Below you'll find the minimum direct gaps of 11 crystals that contain molybdenum. Everything was calculated in GPAW 26.7.0 at the WC level. The structures themselves were relaxed beforehand with PBE+D3(BJ). Just to be clear, the mean atomic mass comes from the formula, not from the calculations.

```
crystal     structure  minimum direct gap (eV)  mean atomic mass (u)
WMoTeSe3         P3m1                     1.33                 107.4
MoTeSe          P-3m1                     1.24                 100.8
MoTeSe            R3m                     1.29                 100.8
WMoSe4          P-6m2                     1.30                  99.3
Mo2TeSe3         P3m1                     1.11                  92.7
Mo4Te2Se5S       P3m1                     1.03                  88.8
MoSe2        P6_3/mmc                     1.44                  84.6
WMoSe2S2         P3m1                     1.43                  83.6
MoSeS             R3m                     1.65                  69.0
MoS2              R3m                     1.77                  53.4
CdMoTeO6      P-42_1m                     3.13                  48.0
```

Of all the crystals listed, CdMoTeO6 comes out with the largest minimum direct gap, 3.13 eV, while Mo4Te2Se5S has the smallest, 1.03 eV. Mean atomic mass and minimum direct gap mostly pull in opposite directions in this table. One exception is WMoTeSe3 against Mo4Te2Se5S: WMoTeSe3 has the higher mean atomic mass (107.4 u versus 88.8 u), but its minimum direct gap is larger, 1.33 eV versus 1.03 eV.